Here we have calculated the bulk modulus and effective hole mass for 13 crystals that contain silicon, using r2SCAN as the method and the unnamed code as the program, and collected the results in a table.

| crystal | bulk modulus (GPa) | hole mass (mₑ) |
|---|---|---|
| Si7Ge4Sn (Cm) | 82 | 0.17 |
| Si5Ge6Sn (C2) | 78 | 0.14 |
| Si5Sn3 (P-43m) | 70 | 0.16 |
| SiGeSn2O8 (Immm) | 243 | 1.37 |
| SiSnC2 (P3m1) | 173 | 0.50 |
| ScAlSi2O7 (C2) | 182 | 2.50 |
| HfSiC2 (P6_3mc) | 173 | 0.47 |
| Si4SnC5 (I-4m2) | 206 | 0.52 |
| Si13C (R3) | 106 | 0.29 |
| Si3SnO8 (P2/m) | 282 | 1.34 |
| HfSiGeSnO8 (Cmm2) | 247 | 1.59 |
| ZrSiC2 (P3m1) | 167 | 1.18 |
| TiSi3O8 (P2/m) | 288 | 1.56 |

If we sort the table by bulk modulus, TiSi3O8 comes out on top with 288 GPa, and Si5Sn3 sits at the bottom with 70 GPa. As a rule of thumb for this table, a higher bulk modulus mostly comes with a larger effective hole mass, even if not every pair of crystals follows it. An exception can be found in Si3SnO8 and ScAlSi2O7. With 282 GPa, Si3SnO8 has a higher bulk modulus than ScAlSi2O7 with 182 GPa, yet its effective hole mass (1.34 mₑ) is smaller than the effective hole mass of ScAlSi2O7 (2.50 mₑ). If we separate the crystals that contain oxygen from the others, we find a mean bulk modulus of 248 GPa for these 5 and 132 GPa for the remaining ones.